## Maximum atomic spin moment and density of states near the Fermi level for a set of point defects in crystals that contain vanadium

This table contains calculated values of maximum atomic spin moment and density of states near the Fermi level for 9 point defects in crystals that contain vanadium. All calculations were done in CP2K using PBE. Before the calculations, the structures were relaxed using PBE+D3(BJ).

```
crystal   crystal structure                                                                        defect  max. spin moment of an atom (μB)  DOS within 0.4 eV of the Fermi level (states/eV per atom)
VReS4                 P-6m2                                                                        25% Sb                               0.6                                                       0.40
NbVSe4                P-6m2                                                  Nb vacancy, cell of 23 atoms                               1.1                                                       0.51
VWMo2Se8              P-6m2                                    Se vacancy (site 2 of 4), cell of 35 atoms                               0.3                                                       0.20
VMoS4                 P-6m2                                                    Nb-doped, cell of 24 atoms                               1.0                                                       0.39
TaVSe4                P-6m2  V-on-Ta antisite, −0.8% biaxial strain in the (0001) plane, cell of 24 atoms                               1.4                                                       0.50
VWS4                  P-6m2                                             V-on-W antisite, cell of 24 atoms                               1.0                                                       0.37
VWO4                  P-6m2                                                    As-doped, cell of 24 atoms                               0.7                                                       0.35
VWSe2S2                P3m1                              Se-on-S antisite (next to 3 V), cell of 24 atoms                               1.0                                                       0.26
NbVW2S8                Pmm2                               V-on-W antisite (site 2 of 2), cell of 24 atoms                               1.1                                                       0.41
```

- The density of states near the Fermi level ranges from 0.20 states/eV per atom for the Se vacancy in VWMo2Se8 to 0.51 states/eV per atom for the Nb vacancy in NbVSe4.
- There is a tendency for the density of states near the Fermi level to be higher in crystals whose maximum atomic spin moment is larger.
- One exception is the Se-on-S antisite in VWSe2S2. Its maximum atomic spin moment is larger than that of VReS4 with 25% Sb (1.0 μB against 0.6 μB), but its density of states near the Fermi level, 0.26 states/eV per atom, is lower than that of VReS4 with 25% Sb, 0.40 states/eV per atom.
- For the 5 crystals that contain tungsten, the mean density of states near the Fermi level is 0.32 states/eV per atom. The rest have a mean of 0.45 states/eV per atom.